# Calculated effective hole mass and mean nearest-neighbour distance for crystals that contain aluminium

The values in the following table are effective hole mass and mean nearest-neighbour distance for 9 crystals that contain aluminium, all computed with AM05 in Quantum ESPRESSO 7.5.

| crystal | structure | hole mass (mₑ) | mean nearest-neighbour distance (Å) |
|---|---|---|---|
| AlAs | zinc blende | 0.23 | 2.46 |
| Y2ScAlO6 | P-6m2 | 1.41 | 2.01 |
| La2YAlO6 | P3m1 | 4.02 | 2.21 |
| AlP | wurtzite | 0.44 | 2.37 |
| ScAlO3 | R3c | 1.07 | 1.92 |
| YAlN2 | P4/mmm | 0.20 | 2.28 |
| GaAlN2 | R3m | 0.50 | 1.91 |
| Al4As3P | P3m1 | 0.31 | 2.43 |
| Al4SbAs3 | P3m1 | 0.26 | 2.49 |

Broadly, a larger effective hole mass comes with a smaller mean nearest-neighbour distance in this table, although the pattern is not strict. Compare La2YAlO6 and GaAlN2: effective hole mass 4.02 mₑ and 0.50 mₑ, mean nearest-neighbour distance 2.21 Å and 1.91 Å. Here the crystal with the larger effective hole mass has the larger mean nearest-neighbour distance, against the trend. A further exception is Al4As3P compared with YAlN2. Although Al4As3P has a larger effective hole mass (0.31 mₑ versus 0.20 mₑ), its mean nearest-neighbour distance of 2.43 Å is larger than the 2.28 Å found for YAlN2. The largest effective hole mass in the table belongs to La2YAlO6 (4.02 mₑ), the smallest to YAlN2 (0.20 mₑ). The 3 crystals that contain oxygen have a mean effective hole mass of 2.17 mₑ, the others one of 0.32 mₑ.